Films that contain antimony, calculated ionisation energy, band gap and electron affinity

The 7 films that contain antimony in the table come with their ionisation energy, band gap and electron affinity. These are PBEsol results from VASP 6.6.1.

```
crystal            crystal structure                    film  ionisation energy (eV)  band gap (eV)  electron affinity (eV)
Al2GaSbAs2(11-20)               P3m1                   8.3 Å                   5.028          0.809                    4.22
AlGa2Sb3(100)                   Imm2                   8.7 Å                   4.651          0.574                    4.08
In2SbP(11-20)                      –  9 Å, Sb at the surface                   4.854          0.926                    3.93
GaInSb2(11-20)                  P3m1                   4.5 Å                   5.065          1.255                    3.81
Ga4InSb2As3(010)                  Cm                   4.2 Å                   5.025          1.224                    3.80
Sb4Te3Se3(010)                  C2/m                   4.2 Å                   5.062          1.315                    3.75
K3SbS4(001)                    I-43m                   7.7 Å                   5.847          2.257                    3.59
```

A larger electron affinity mostly goes with a smaller band gap here. Al2GaSbAs2(11-20) breaks the pattern when set beside AlGa2Sb3(100). Its electron affinity is larger (4.22 eV against 4.08 eV). Its band gap, however, is larger (0.809 eV against 0.574 eV). The largest band gap in the table belongs to K3SbS4(001), at 2.257 eV. The smallest belongs to AlGa2Sb3(100), at 0.574 eV.